### Table of formation energy and volume per atom for crystals of space group P-6m2

This file holds formation energy and volume per atom for 10 crystals of space group P-6m2. The values come from PET-MAD-S 1.6 calculations run in UPET. Note on mean atomic mass: it is derived from the formula alone.

| crystal | formation energy (eV/atom) | volume per atom (Å³) | mean atomic mass (u) |
|---|---|---|---|
| Sc2TaSbN4 | -1.2038 | 11.8 | 56.1 |
| Zr2NbN3 | -1.5076 | 11.9 | 52.9 |
| Sc3GaN4 | -1.6409 | 12.8 | 32.6 |
| InAg3 | 0.0364 | 18.9 | 109.6 |
| HfGaAs2F | -1.0071 | 20.3 | 83.4 |
| TaInS2 | -1.0308 | 20.9 | 90.0 |
| Ti2Pb2P3Cl3 | -0.7577 | 21.0 | 70.9 |
| CaYMg4 | -0.1292 | 27.4 | 37.7 |
| InBiS2 | -0.1595 | 28.8 | 97.0 |
| Cd3BiAs2P | 0.0647 | 30.1 | 103.9 |

As a rule of thumb, a higher formation energy comes with a larger volume per atom in this table. Some crystals do not follow it. Compare InAg3 and Ti2Pb2P3Cl3. InAg3 has the higher formation energy, 0.0364 eV/atom against -0.7577 eV/atom. But its volume per atom is smaller, 18.9 Å³ against 21.0 Å³. Likewise, Sc2TaSbN4 has a higher formation energy than Sc3GaN4, -1.2038 eV/atom against -1.6409 eV/atom, but a smaller volume per atom, 11.8 Å³ against 12.8 Å³. The formation energy is highest for Cd3BiAs2P and lowest for Sc3GaN4. The values are 0.0647 eV/atom and -1.6409 eV/atom. The 3 crystals that contain nitrogen have a mean formation energy of -1.4508 eV/atom. The others have a mean of -0.4262 eV/atom.